# Change in volume per atom and distance to the site's neighbours of indium-doped crystals

The 12 indium-doped crystals in the table below were treated with MACE-MPA-0 in MACE, and their calculated change in volume per atom and distance to the site's neighbours are listed.

<table>
<tr><th>crystal</th><th>crystal structure</th><th>defect</th><th>change in volume (%)</th><th>mean distance to neighbours (Å)</th></tr>
<tr><td>ThCoSn</td><td>P-62m</td><td>In-doped, cell of 27 atoms</td><td>0.008</td><td>3.104</td></tr>
<tr><td>Pb6Te2Se3S</td><td>P3m1</td><td>In-doped, cell of 36 atoms</td><td>−0.852</td><td>2.954</td></tr>
<tr><td>AlPt3</td><td>Cu3Au type</td><td>In-doped, cell of 32 atoms</td><td>1.298</td><td>2.843</td></tr>
<tr><td>W2MoSi5Ge</td><td>Cm</td><td>In-doped, cell of 36 atoms</td><td>0.945</td><td>2.716</td></tr>
<tr><td>GaAlP2</td><td>Pmc2_1</td><td>In-doped, cell of 32 atoms</td><td>1.594</td><td>2.537</td></tr>
<tr><td>ZnS</td><td>P6_3mc</td><td>In-doped, cell of 32 atoms</td><td>1.154</td><td>2.491</td></tr>
<tr><td>Zr3GeO8</td><td>Cmmm</td><td>In-doped, cell of 48 atoms</td><td>0.309</td><td>2.194</td></tr>
<tr><td>LiTaO3</td><td>R3c</td><td>In-doped, cell of 40 atoms</td><td>1.646</td><td>2.159</td></tr>
<tr><td>Si3N4</td><td>Fd-3m</td><td>In-doped, cell of 28 atoms</td><td>3.484</td><td>2.115</td></tr>
<tr><td>Zn2CdO3</td><td>Imm2</td><td>In-doped, cell of 30 atoms</td><td>2.427</td><td>2.102</td></tr>
<tr><td>Si3Ge3N8</td><td>Cc</td><td>In-doped, cell of 28 atoms</td><td>3.526</td><td>2.077</td></tr>
<tr><td>Si2GeN4</td><td>P2_1/m</td><td>In-doped, cell of 28 atoms</td><td>3.615</td><td>2.049</td></tr>
</table>

- The change in volume per atom broadly decreases as the distance to the site's neighbours increases across the table.
- This tendency is not without exceptions. In-doped AlPt3 has a larger distance to the site's neighbours than In-doped Zr3GeO8 (2.843 Å against 2.194 Å), yet its change in volume per atom is larger (1.298 % against 0.309 %).
- The largest distance to the site's neighbours in the table is that of In-doped ThCoSn (3.104 Å), and the smallest is that of In-doped Si2GeN4 (2.049 Å).
- The mean distance to the site's neighbours is 2.080 Å for the 3 crystals that contain nitrogen and 2.567 Å for those that do not.